Using GPAW 26.7.0 at the PBE level, I obtained the density of states near the Fermi level and work function for 9 films that contain silver, as tabulated below.

```
crystal,crystal structure,film,DOS within 0.2 eV of the Fermi level (states/eV per atom),work function (eV)
Na3Y3Zn2InAg3(110),–,"8 Å, Zn at the surface",0.9,3.1
Ti2Ag(101),I4/mmm,11.4 Å,1.1,3.4
Ag3Au2Pb5(110),–,"13 Å, Au at the surface",0.4,3.9
CdAg2(010),Immm,8.3 Å,0.4,4.1
InAg3Sn2(100),–,"7 Å, Sn at the surface",0.6,4.2
Al2NiAg(010),C2/m,5.7 Å,0.6,4.2
AgPdSn2(010),–,"8 Å, Ag at the surface",0.4,4.3
AgPt(11-20),WC type,7.0 Å,0.6,4.5
CuAgS2(010),P2_1/c,9.5 Å,0.7,5.5
```

Sorting the crystals by work function reveals no clear pattern in the density of states near the Fermi level.